# Table of density of states near the Fermi level and maximum shift of a host atom for point defects in crystals that contain germanium

For 10 point defects in crystals that contain germanium, the table gives the density of states near the Fermi level and maximum shift of a host atom as calculated with r2SCAN in VASP.

| crystal | crystal structure | defect | DOS within 0.4 eV of the Fermi level (states/eV per atom) | max. shift of a host atom (Å) |
|---|---|---|---|---|
| LiPd2Ge | Heusler | Li vacancy, cell of 31 atoms | 0.46 | 0.0 |
| Si2GeC | R3m | Ge-on-Si antisite (next to 1 C), cell of 28 atoms | 0.08 | 0.1 |
| Ti2GeC | P6_3/mmc | C interstitial, cell of 33 atoms | 0.38 | 0.1 |
| Ge3Sn | P3m1 | Sn-on-Ge antisite (site 2 of 6), cell of 32 atoms | 0.16 | 0.1 |
| Zr4GeSb7 | Pm | Sb vacancy (site 2 of 7), cell of 23 atoms | 0.35 | 0.1 |
| Si3Ge2Sn3C4 | Cm | Ge-on-Sn antisite (next to 4 C), cell of 36 atoms | 0.14 | 0.2 |
| Ge7C | P3m1 | C-on-Ge antisite (site 3 of 7), cell of 32 atoms | 0.12 | 0.4 |
| GeSb2Te4 | R-3m | Te vacancy (next to 3 Sb and 3 Te), cell of 27 atoms | 0.49 | 0.5 |
| Si3Ge2C | Imm2 | C interstitial, cell of 31 atoms | 0.09 | 0.7 |
| Si4Ge2SnC3 | P3m1 | Si vacancy (site 3 of 4), cell of 29 atoms | 0.24 | 0.8 |

- The maximum shift of a host atom ranges from 0.0 Å for the Li vacancy in LiPd2Ge to 0.8 Å for the Si vacancy in Si4Ge2SnC3.
- Across the table, the density of states near the Fermi level and the maximum shift of a host atom vary without a clear pattern between them.
- Splitting the table, we find a mean maximum shift of a host atom of 0.5 Å among the 4 crystals that contain silicon and 0.2 Å among the remaining ones.